## Computed lattice parameter a, formation energy and density of selected crystals with the half-Heusler structure

The table below gives the lattice parameter a, formation energy and density of 8 crystals with the half-Heusler structure, all calculated with SevenNet-l3i5 in SevenNet 0.13.0.

```json
[
  {"crystal": "MnAuSi", "a (Å)": 6.06, "formation energy (eV/atom)": 0.135, "density (g/cm³)": 8.358},
  {"crystal": "MnAgSi", "a (Å)": 6.01, "formation energy (eV/atom)": 0.305, "density (g/cm³)": 5.845},
  {"crystal": "LiAlSi", "a (Å)": 5.94, "formation energy (eV/atom)": -0.224, "density (g/cm³)": 1.968},
  {"crystal": "VPtSi", "a (Å)": 5.82, "formation energy (eV/atom)": -0.463, "density (g/cm³)": 9.224},
  {"crystal": "VRuSi", "a (Å)": 5.69, "formation energy (eV/atom)": -0.476, "density (g/cm³)": 6.504},
  {"crystal": "NbCoSi", "a (Å)": 5.66, "formation energy (eV/atom)": -0.497, "density (g/cm³)": 6.574},
  {"crystal": "TiCoSi", "a (Å)": 5.54, "formation energy (eV/atom)": -0.726, "density (g/cm³)": 5.258},
  {"crystal": "YOF", "a (Å)": 5.44, "formation energy (eV/atom)": -3.798, "density (g/cm³)": 5.112}
]
```

As a rule, though not without exceptions, the crystals whose formation energy is higher also have the larger lattice parameter a. One exception is MnAgSi: its formation energy of 0.305 eV/atom is higher than the 0.135 eV/atom of MnAuSi, but its lattice parameter a, 6.01 Å, is smaller than that of MnAuSi, 6.06 Å. At one end of the range stands MnAuSi, with a lattice parameter a of 6.06 Å. At the other stands YOF, with 5.44 Å.